Selenium interstitials in crystals that contain selenium: defect formation energy and maximum shift of a host atom

Below are 15 selenium interstitials in crystals that contain selenium. For each, defect formation energy and maximum shift of a host atom were computed with PET-OMat-S+D3(BJ) in UPET 0.3.1.

\begin{tabular}{lrrrr}
\hline
crystal & crystal structure & defect & defect formation energy (eV) & max. shift of a host atom (Å) \\
\hline
Ga3InSe4 & P3m1 & Se interstitial, cell of 33 atoms & 0.5 & 1.187 \\
SeS2 & C2 & Se interstitial, cell of 25 atoms & 0.8 & 1.568 \\
Sn2Se3S & Pm & Se interstitial, cell of 25 atoms & 1.2 & 0.608 \\
BiSb3Te3Se3 & R3m & Se interstitial, cell of 31 atoms & 1.3 & 0.899 \\
Sb4Te5Se & Cm & Se interstitial, cell of 31 atoms & 1.4 & 0.996 \\
In2SeS & R3m & Se interstitial, cell of 29 atoms & 1.4 & 1.295 \\
GaIn3TeSe3 & P3m1 & Se interstitial, cell of 33 atoms & 1.5 & 0.905 \\
Se & P3\_221 & Se interstitial, cell of 28 atoms & 1.6 & 1.190 \\
Ga8Se7S & P3m1 & Se interstitial, cell of 49 atoms & 1.6 & 1.846 \\
Sb2Te2Se & R-3m & Se interstitial, +2\% biaxial strain in the (0001) plane, cell of 36 atoms & 1.7 & 0.936 \\
WMo3Se8 & P-6m2 & Se interstitial, cell of 37 atoms & 2.3 & 1.548 \\
W3MoTe4Se4 & Cm & Se interstitial, cell of 25 atoms & 2.9 & 0.368 \\
Mo2SeS3 & P3m1 & Se interstitial, cell of 25 atoms & 3.0 & 0.965 \\
W5Se4S6 & Cm & Se interstitial, cell of 31 atoms & 3.7 & 0.429 \\
BeSe & zinc blende & Se interstitial, cell of 55 atoms & 6.2 & 1.108 \\
\hline
\end{tabular}

The defect formation energy of the Se interstitial in BeSe is the highest here, at 6.2 eV. That of the Se interstitial in Ga3InSe4 is the lowest, at 0.5 eV. Across these rows, defect formation energy and maximum shift of a host atom vary without a clear pattern.